Crystals that contain palladium: minimum optical phonon frequency, shear modulus and volume per atom

This table lists the minimum optical phonon frequency, shear modulus and volume per atom of 11 crystals that contain palladium. The values were calculated with SevenNet-l3i5 in SevenNet 0.13.0.

| crystal | min. optical phonon at Γ (cm⁻¹) | shear modulus (GPa) | volume per atom (Å³) |
|---|---|---|---|
| Pd3Pt3Si2 (Pmmm) | −118.29 | 49 | 14.76 |
| HfPd4Ge (P-6m2) | −37.57 | 13 | 16.20 |
| In5Ni6Pd (Imm2) | 41.45 | 37 | 17.05 |
| Pd3PtSiGe3 (Pm) | 53.65 | 27 | 16.37 |
| NiPd3Ir2Si3 (Pm) | 68.72 | 45 | 13.85 |
| ZrPd6Mo (Pmm2) | 71.94 | 43 | 16.01 |
| CoPdSi2 (Pmc2_1) | 75.89 | 42 | 13.46 |
| Ni2Pd2SiGe3 (Pm) | 78.12 | 27 | 14.90 |
| PdRu3Si3Ge (Pm) | 82.23 | 61 | 14.31 |
| Co4Pd (Cmcm) | 104.59 | 53 | 12.08 |
| Co3PdSi4 (R3) | 113.74 | 51 | 11.75 |

In most cases, a larger volume per atom goes with a lower minimum optical phonon frequency. The trend does not hold for Pd3PtSiGe3 and Pd3Pt3Si2. Pd3PtSiGe3 has a volume per atom of 16.37 Å³, while Pd3Pt3Si2 has 14.76 Å³. However, Pd3PtSiGe3 has a minimum optical phonon frequency of 53.65 cm⁻¹, which is higher than the −118.29 cm⁻¹ of Pd3Pt3Si2. The mean volume per atom differs between two groups. It is 12.43 Å³ for the 3 crystals that contain cobalt. It is 15.43 Å³ for the others. The table spans values of the volume per atom from 11.75 Å³ to 17.05 Å³. The top value is found for In5Ni6Pd. The bottom value is found for Co3PdSi4. HfPd4Ge and ZrPd6Mo have nearly the same volume per atom, 16.20 Å³ and 16.01 Å³. Their minimum optical phonon frequency, however, is clearly different: −37.57 cm⁻¹ against 71.94 cm⁻¹. In the table, a negative frequency stands for an imaginary frequency. An imaginary frequency means that the structure is not stable in this form.